A table of surface energy, electron affinity, ionisation energy and minimum direct gap for films with (100) faces that contain oxygen

Here we look at 19 films with (100) faces that contain oxygen. For each one, the table gives the surface energy, electron affinity, ionisation energy and minimum direct gap, calculated with LDA using SIESTA.

```
crystal,crystal structure,film,surface energy (J/m²),electron affinity (eV),ionisation energy (eV),minimum direct gap (eV)
ZnSiO3(100),C2/m,17.6 Å,2.0,5.0,6.804,1.814
Ca2SnO4(100),Pbam,8.6 Å,1.9,4.0,5.770,1.827
ZrO2(100),P4_2/nmc,8.9 Å,1.8,2.2,5.246,3.103
LiGaO2(100),Pna2_1,8.1 Å,1.6,4.0,5.975,1.978
ZrHfO4(100),Pmmn,7.1 Å,1.5,2.5,5.904,3.473
HfO2(100),P4_2/nmc,7.0 Å,1.5,2.3,5.984,3.711
GeSnO4(100),Cmmm,9.8 Å,1.5,7.5,7.903,0.419
SnO2(100),rutile,7.1 Å,1.5,6.7,8.062,1.552
Sr2TiSnO6(100),I4/m,8.3 Å,1.5,3.8,6.245,2.398
SnSiO4(100),P-42_1m,8.9 Å,1.4,6.0,7.786,1.825
HfWO4(100),P4/nmm,3.5 Å,1.4,3.7,3.905,0.284
GeO2(100),rutile,9.0 Å,1.4,6.6,8.597,2.004
TaAlO4(100),I-4m2,7.6 Å,1.3,4.2,7.203,3.244
TiO2(100),rutile,6.9 Å,1.3,5.8,7.965,2.151
HfTiO4(100),I-4m2,5.8 Å,1.1,4.3,6.786,2.797
ZnO(100),P4_2/mnm,11.0 Å,1.1,4.7,5.943,1.282
Ca4SbPO(100),I4mm,4.5 Å,0.9,0.6,2.304,1.664
Ga2O3(100),C2/m,6.0 Å,0.8,5.1,7.391,2.280
CuBiSeO(100),P4/nmm,3.9 Å,0.8,3.6,4.085,0.679
```

Of all the crystals in the table, GeSnO4(100) has the largest electron affinity, at 7.5 eV, and Ca4SbPO(100) has the smallest electron affinity, at 0.6 eV. Comparing any two crystals in the table, the one with the higher ionisation energy will usually have the larger electron affinity too. This is a general pattern rather than a rule without exceptions. HfO2(100) does not follow this pattern. Its ionisation energy of 5.984 eV is higher than the 5.770 eV of Ca2SnO4(100), yet its electron affinity, 2.3 eV, is smaller than that of Ca2SnO4(100) (4.0 eV). Taking the mean electron affinity over the 5 crystals that contain tin gives 5.6 eV. For the remaining crystals, the mean is 3.9 eV.